### Summary of in-plane Young's modulus and electron affinity for single layers

The in-plane Young's modulus and electron affinity of 16 single layers were calculated with VASP 6.6.1 at the PBEsol level and are collected in the table.

| crystal | in-plane Young's modulus (N/m) | electron affinity (eV) |
|---|---|---|
| C | 344.26 | 4.36 |
| Si5C3 | 124.53 | 3.60 |
| W3Te2Se4 | 113.43 | 3.49 |
| MgAl2Se4 | 92.50 | 3.64 |
| TiS3 | 92.17 | 5.15 |
| ZnAl2O4 | 85.11 | 3.02 |
| Hf3Se2S4 | 77.15 | 5.11 |
| ZrHf2Se6 | 68.07 | 5.10 |
| MgIn2Se4 | 67.90 | 4.54 |
| Zr2HfSe6 | 65.70 | 5.15 |
| AlP | 56.56 | 3.12 |
| CuI | 35.95 | 2.58 |
| CaZnCl4 | 29.80 | 3.69 |
| CdBr2 | 25.20 | 3.89 |
| InF | 16.68 | 3.01 |
| LiIO4 | 14.63 | 5.96 |

Across these crystals, the electron affinity shows no clear trend with the in-plane Young's modulus. The electron affinity ranges from 2.58 eV for CuI to 5.96 eV for LiIO4.